### Computed mean nearest-neighbour distance and density for crystals that contain bismuth

In this section I turn to 10 crystals that contain bismuth. Their mean nearest-neighbour distance and density, as listed below, come from calculations with PBEsol that I carried out in VASP 6.6.1.

```
crystal              mean nearest-neighbour distance (Å)  density (g/cm³)
AlPb2BiO6 (Fm-3m)                                 2.1098            9.725
SrTa2Bi2O9 (I4/mmm)                               2.1040            8.985
TaBiO4 (Cmmm)                                     2.0398            8.909
Mg2TaBiN4 (I-4m2)                                 2.1921            8.549
GaBiN2 (P3m1)                                     2.0514            8.128
RbZnBi (P4/nmm)                                   3.1080            6.192
Y4Bi2S3 (P-6m2)                                   2.8014            5.895
LiBiS2 (R-3m)                                     2.7219            5.598
Cs2HgBiCl6 (P4/mmm)                               2.8854            4.439
Na6BiP (R-3m)                                     3.0204            3.244
```

By and large, density and mean nearest-neighbour distance run against each other in this table. Consider AlPb2BiO6 and TaBiO4. The density is 9.725 g/cm³ for AlPb2BiO6 and 8.909 g/cm³ for TaBiO4, so AlPb2BiO6 has the higher density. Its mean nearest-neighbour distance, however, is larger: 2.1098 Å, as against 2.0398 Å. No crystal in the table exceeds RbZnBi in mean nearest-neighbour distance (3.1080 Å), and none falls below TaBiO4 (2.0398 Å).